# Results for crystals of space group P-4m2: density of states near the Fermi level, degree of spin polarisation near the Fermi level and net spin moment per atom

Calculations with PBE in CP2K provided the density of states near the Fermi level, degree of spin polarisation near the Fermi level and net spin moment per atom of 12 crystals of space group P-4m2, which are listed in the table below. The crystal structures used in these calculations had previously been relaxed with PBEsol. Unlike the other columns, the mean atomic mass is obtained from the formula rather than from the calculations.

```
crystal     DOS within 0.2 eV of the Fermi level (states/eV per atom)  degree of spin polarisation (%)  mean atomic mass (u)  net moment per atom (μB)
NbVO4                                                             0.2                               79                 34.64                     0.329
KCrCuN2                                                           0.3                               97                 36.53                     0.399
KVCuN2                                                            0.3                               69                 36.32                     0.192
ZnCuO2                                                            0.4                               97                 40.23                     0.250
KMnCuN2                                                           0.4                               84                 37.12                     0.599
Mn2AgAuAs2                                                        0.4                                8                 94.09                     1.192
HfVS4                                                             0.5                               81                 59.61                     0.174
Mn2CuAgAs2                                                        0.6                               28                 71.86                     1.136
Mn2Au3Ir3                                                         0.8                               40                159.68                     0.955
MnFeCo2Ni4                                                        0.9                               22                 57.93                     1.404
Mn2Au3Rh3                                                         1.0                               31                126.19                     0.977
MnCo2Ni4Ru                                                        1.1                                3                 63.58                     1.143
```

Of all entries, MnCo2Ni4Ru shows the highest density of states near the Fermi level and NbVO4 the lowest, with values of 1.1 states/eV per atom and 0.2 states/eV per atom. For most pairs of crystals, the one with the higher mean atomic mass also has the higher density of states near the Fermi level. Mn2AgAuAs2 and MnFeCo2Ni4 run against this tendency. Mn2AgAuAs2 has the higher mean atomic mass of the two (94.09 u and 57.93 u), while its density of states near the Fermi level is lower (0.4 states/eV per atom and 0.9 states/eV per atom). Averaged over the 7 crystals that contain manganese, the density of states near the Fermi level is 0.7 states/eV per atom. For the remaining crystals the mean is 0.3 states/eV per atom.

Whether each of these crystals can actually be made is not established by such calculations. Some are known only on paper.